Effective electron mass and minimum direct gap of crystals of four elements

The table lists the effective electron mass and minimum direct gap of 9 crystals of four elements. All values were calculated with mBJ in VASP. Before these calculations, the structures were relaxed with r2SCAN.

<table>
<tr><th>crystal</th><th>electron mass (mₑ)</th><th>minimum direct gap (eV)</th></tr>
<tr><td>Al2In4SbAs5 (Cm)</td><td>0.074</td><td>0.47</td></tr>
<tr><td>Zn2Pb3Te4Se (C2/m)</td><td>0.280</td><td>0.86</td></tr>
<tr><td>KTi2BiO6 (Fm-3m)</td><td>0.353</td><td>2.69</td></tr>
<tr><td>LuHfNO2 (Pmma)</td><td>0.521</td><td>2.72</td></tr>
<tr><td>Hf2GeSnO8 (Cm)</td><td>0.580</td><td>4.34</td></tr>
<tr><td>InAu2BiO4 (P-3m1)</td><td>0.617</td><td>2.46</td></tr>
<tr><td>LaAl2Bi5O12 (Cm)</td><td>0.858</td><td>3.80</td></tr>
<tr><td>KScZr2O6 (Amm2)</td><td>1.671</td><td>4.80</td></tr>
<tr><td>Li2La2Si3O10 (I4/mmm)</td><td>2.598</td><td>4.13</td></tr>
</table>

The effective electron mass and the minimum direct gap tend to rise together. Compare InAu2BiO4 and LuHfNO2. The effective electron mass is 0.617 mₑ for InAu2BiO4 and 0.521 mₑ for LuHfNO2. The minimum direct gap of InAu2BiO4, 2.46 eV, is nevertheless smaller than that of LuHfNO2, 2.72 eV.